The numbers below are calculated, not measured. They give minimum direct gaps for 15 crystals that contain silicon, from LAK runs in VASP. The structures were relaxed first, with r2SCAN. These calculations used them as they were. The mean atomic mass only depends on the formula. It isn't one of the calculated values.

```
crystal     structure  mean atomic mass (u)  minimum direct gap (eV)
Si7SnC8           R3m                    26                     2.80
SiGeSn2         P-4m2                    85                     0.68
Si3Ge5           P3m1                    56                     1.02
SiC          wurtzite                    20                     4.95
SiO2           P3_221                    20                     6.77
SrGaSiH          P3m1                    47                     1.67
HfSiO4         P4/mmm                    45                     0.82
Si3SnO8         P-4m2                    28                     4.23
PtSi3P2            P1                    57                     1.58
Hf2SiSnO8       I-4m2                    53                     4.41
ZrSiO4         P2_1/c                    31                     3.32
LiGaSiO4         C2/m                    24                     4.63
Cd2SiGeO6          R3                    42                     3.10
CdSiAsP    I2_12_12_1                    62                     1.79
SiGeO4          P-6m2                    27                     4.94
```

The minimum direct gap ranges from 0.68 eV for SiGeSn2 to 6.77 eV for SiO2. Crystals with a higher mean atomic mass mostly have a smaller minimum direct gap. It's a tendency, not a rule. It doesn't hold for every pair. Hf2SiSnO8 has a mean atomic mass of 53 u and Si7SnC8 one of 26 u. Still, the minimum direct gap of Hf2SiSnO8 (4.41 eV) is larger than that of Si7SnC8 (2.80 eV).